### Results for crystals of space group P4/nbm: lattice parameter a and elastic constant C33

Calculated values of lattice parameter a and elastic constant C33 are given below for 10 crystals of space group P4/nbm. All calculations were performed with MACE-MPA-0 in MACE.

```
crystal  a (Å)  C33 (GPa)
LaAl6     5.97      163.0
NiBi4     6.65       45.1
CsErSe4   6.24       63.8
SnCO4     5.23      318.1
GeCO4     4.98      415.9
LaSi6     5.65      148.5
AuBi4     6.91       56.8
CsErS4    5.92       78.5
PtGe4     6.04       96.7
LaIn6     6.67       81.1
```

Crystals with a higher elastic constant C33 mostly have a smaller lattice parameter a. An exception is seen for PtGe4 and CsErS4: PtGe4 has the higher elastic constant C33 of the two (96.7 GPa against 78.5 GPa), yet its lattice parameter a is larger (6.04 Å against 5.92 Å). A further exception is given by LaIn6 and CsErSe4: the elastic constant C33 of LaIn6 is higher (81.1 GPa against 63.8 GPa), yet its lattice parameter a is larger (6.67 Å against 6.24 Å).